Below are the ionisation energy and band gap of 6 films with (100) faces. They were calculated with PBE. The program was CP2K.

```
crystal,crystal structure,film,ionisation energy (eV),band gap (eV)
TiO2(100),Pbcn,6.9 Å,7.8,2.448
SiGeN2O(100),–,"10 Å, N at the surface",6.9,2.906
ZrHfO4(100),Pmmn,3.6 Å,6.3,3.761
Si3Ge2(100),C2/m,"17.1 Å, H-capped",4.6,0.906
Si3GeSn2(100),Imm2,"6.2 Å, H-capped",4.5,1.085
K2PdAs2(100),Cmcm,6.6 Å,1.8,0.438
```

In most cases, the crystal with the higher ionisation energy also has the larger band gap. TiO2(100) and ZrHfO4(100) form an exception. TiO2(100) has the higher ionisation energy of the two, with 7.8 eV against 6.3 eV. Its band gap, however, is smaller, with 2.448 eV against 3.761 eV. The largest band gap belongs to ZrHfO4(100). The smallest band gap belongs to K2PdAs2(100).